Minimum direct gap and effective hole mass of crystals that contain phosphorus

GPAW calculations with PBE supplied the minimum direct gap and effective hole mass of the 14 crystals that contain phosphorus tabulated below. The geometries used here come from an earlier relaxation with PBEsol. Being fixed by the formula, the mean atomic mass is listed for reference and was not calculated.

\begin{tabular}{lrrr}
\hline
crystal & mean atomic mass (u) & minimum direct gap (eV) & hole mass (mₑ) \\
\hline
In4AsP3 (Amm2) & 78.4 & 0.4 & 0.087 \\
Ga2InAsP2 (P3m1) & 65.2 & 0.8 & 0.138 \\
Ga5As3P2 (Imm2) & 63.5 & 1.0 & 0.139 \\
CdGeP2 (I-42d) & 61.7 & 0.9 & 0.158 \\
Ga5InAs2P4 (Cm) & 61.4 & 0.9 & 0.179 \\
AlGaInP3 (Cm) & 50.7 & 1.7 & 0.254 \\
AlGaInP3 (Imm2) & 50.7 & 1.5 & 0.243 \\
Al3GaIn2P6 (Cm) & 47.2 & 1.6 & 0.264 \\
AlGa5P6 (Cm) & 46.8 & 1.8 & 0.238 \\
LuPO4 (P6\_222) & 45.0 & 5.4 & 4.444 \\
Al7SbAs2P4 (Cm) & 41.7 & 0.7 & 0.357 \\
Al5As2P3 (Imm2) & 37.8 & 1.3 & 0.413 \\
Al3AsP2 (Cc) & 36.3 & 1.7 & 0.316 \\
Al4AsP3 (Amm2) & 34.5 & 1.4 & 0.327 \\
\hline
\end{tabular}

In most cases, a crystal whose effective hole mass is larger has a lower mean atomic mass. Against the trend, LuPO4 combines a larger effective hole mass than Al3AsP2 (4.444 mₑ versus 0.316 mₑ) with a higher mean atomic mass (45.0 u versus 36.3 u).

Likewise, AlGaInP3 (Cm) has a larger effective hole mass than AlGa5P6 (0.254 mₑ compared with 0.238 mₑ), while its mean atomic mass is higher, at 50.7 u against 46.8 u. Between In4AsP3, at 0.087 mₑ, and LuPO4, at 4.444 mₑ, lie all other effective hole masses of the table.